The table contains 7 point defects in crystals that contain titanium. For each crystal it shows the density of states near the Fermi level, change in volume per atom and distance to the site's neighbours, calculated with r2SCAN in VASP.

```
crystal     crystal structure                      defect  DOS within 0.4 eV of the Fermi level (states/eV per atom)  change in volume (%)  mean distance to neighbours (Å)
ZrTi3N4                  Cmmm                       25% O                                                      0.372                 1.189                             2.27
Ti7C2N5                  C2/m                       10% P                                                      0.377                 4.276                             2.32
Ti5NbN6                 P-3m1  Hf-doped, cell of 48 atoms                                                      0.412                 0.400                             2.20
TiPdPt2Si4                 Pm                    6.25% Sb                                                      0.467                 2.220                             2.73
Ti2NbVN4                 Pmmm                     6.25% H                                                      0.548                −0.656                             2.11
Ti4Si3Ge                 Fmmm                    8.33% Al                                                      0.554                 0.113                             2.78
TiAl                   P4/mmm                     6.25% B                                                      0.753                −2.203                             2.73
```

Of all crystals in the table, TiAl with 6.25% B has the highest density of states near the Fermi level and ZrTi3N4 with 25% O the lowest. As a rule of thumb for this table, the larger the change in volume per atom, the lower the density of states near the Fermi level. Not every pair of crystals follows it. The tendency does not hold for Ti7C2N5 with 10% P and ZrTi3N4 with 25% O. For Ti7C2N5 with 10% P, the change in volume per atom is 4.276 % and the density of states near the Fermi level is 0.377 states/eV per atom. For ZrTi3N4 with 25% O, they are 1.189 % and 0.372 states/eV per atom. So Ti7C2N5 with 10% P has the larger change in volume per atom but the higher density of states near the Fermi level. For the 4 crystals that contain nitrogen, the mean density of states near the Fermi level is 0.427 states/eV per atom, compared with 0.591 states/eV per atom for the others.